**Table of effective electron mass, band gap and effective hole mass for crystals that contain cadmium**

Below are 9 crystals that contain cadmium. For each, the effective electron mass, band gap and effective hole mass are given. The values come from PBEsol calculations in VASP.

| crystal | structure | electron mass (mₑ) | band gap (eV) | hole mass (mₑ) |
|---|---|---|---|---|
| Cd2SiGeO6 | R-3 | 0.223 | 1.8 | 1.837 |
| GaCd2AgTe4 | I-42m | 0.046 | 0.4 | 0.129 |
| Zn6Cd6Te2SeS9 | P31m | 0.117 | 0.6 | 0.276 |
| Ga4CdSnO8 | F-43m | 0.652 | 0.5 | 1.128 |
| Cd4HgTe5 | Cm | 0.030 | 0.3 | 0.081 |
| Cd8Se7S | Pm | 0.059 | 0.6 | 0.179 |
| Mg5Cd2Hg3TeSeS8 | Pm | 0.129 | 0.3 | 0.298 |
| Ba2CdO3 | Pnma | 0.362 | 1.9 | 1.817 |
| Zn5CdO6 | Cm | 0.087 | 0.4 | 0.275 |

The effective hole mass ranges from 0.081 mₑ for Cd4HgTe5 to 1.837 mₑ for Cd2SiGeO6. In most cases a larger effective electron mass goes with a larger effective hole mass. This is a tendency, not a law.

Compare Ga4CdSnO8 and Cd2SiGeO6. The effective electron mass of Ga4CdSnO8 is larger: 0.652 mₑ against 0.223 mₑ. But its effective hole mass is smaller: 1.128 mₑ against 1.837 mₑ. The mean effective hole mass is 1.264 mₑ for the 4 crystals that contain oxygen, and 0.193 mₑ for the rest.